Calculations with LAK in VASP yield the volume per atom, minimum direct gap and formation energy of the 11 crystals that contain oxygen in the table.

```
crystal,structure,volume per atom (Å³),minimum direct gap (eV),formation energy (eV/atom)
La2CdSiO6,R-3,12.72,4.763,-3.0612
SrZrO3,P4mm,14.65,4.419,-3.6156
YScH6O6,P-6,8.23,4.417,-2.0883
HfGeO3,R3m,14.24,4.130,-2.7837
SrHf2PbO6,Pmm2,14.30,4.027,-3.3469
YInH6O6,P-6,8.64,3.538,-1.7438
KBaGeO3F,P-6m2,21.53,3.077,-2.3797
NaIO4,I4_1/a,13.78,2.760,-0.8759
ScAsO4,Cmmm,10.77,1.612,-2.3942
MoO3,ReO3 type,13.86,1.451,-2.0581
Na2PdO6,R-3,11.29,0.876,-0.7623
```

Crystals with a higher formation energy tend to have a smaller minimum direct gap. The tendency does not hold for YInH6O6 and ScAsO4: the formation energy of YInH6O6 is higher (-1.7438 eV/atom against -2.3942 eV/atom), but its minimum direct gap, 3.538 eV, is larger than that of ScAsO4, 1.612 eV.

The minimum direct gap ranges from 0.876 eV for Na2PdO6 to 4.763 eV for La2CdSiO6. YScH6O6 and MoO3 have nearly the same formation energy, -2.0883 eV/atom and -2.0581 eV/atom, but clearly different values of minimum direct gap, 4.417 eV and 1.451 eV.